**Calculated band gaps of crystals that contain tantalum**

We report the band gaps of 7 crystals that contain tantalum, calculated at the r2SCAN+rVV10 level with VASP. Before the present calculations, each structure was relaxed with HSE06. The mean atomic mass is not a calculated result but follows from the formula.

| crystal | structure | band gap (eV) | mean atomic mass (u) |
|---|---|---|---|
| TaVBi2O8 | P2/c | 2.988 | 64.8 |
| ScTaPb2O6 | Fm-3m | 3.015 | 73.6 |
| TaBiO4 | I4_1/amd | 3.301 | 75.7 |
| Ta2O5 | Cmmm | 2.666 | 63.1 |
| TaVBi2O8 | I-4m2 | 3.143 | 64.8 |
| ScTaPb2O6 | P2_1/c | 2.976 | 73.6 |
| Ta3NbO10 | Cm | 2.392 | 56.8 |

Crystals with a higher mean atomic mass tend to have a larger band gap as well. An exception is ScTaPb2O6 (P2_1/c), whose mean atomic mass of 73.6 u exceeds that of TaVBi2O8 (I-4m2) (64.8 u), yet whose band gap (2.976 eV) is smaller than that of TaVBi2O8 (I-4m2) (3.143 eV). On average, band gap is 3.144 eV for the 3 crystals that contain bismuth and 2.762 eV for the rest. We find the smallest band gap for Ta3NbO10, 2.392 eV, and the largest for TaBiO4, 3.301 eV.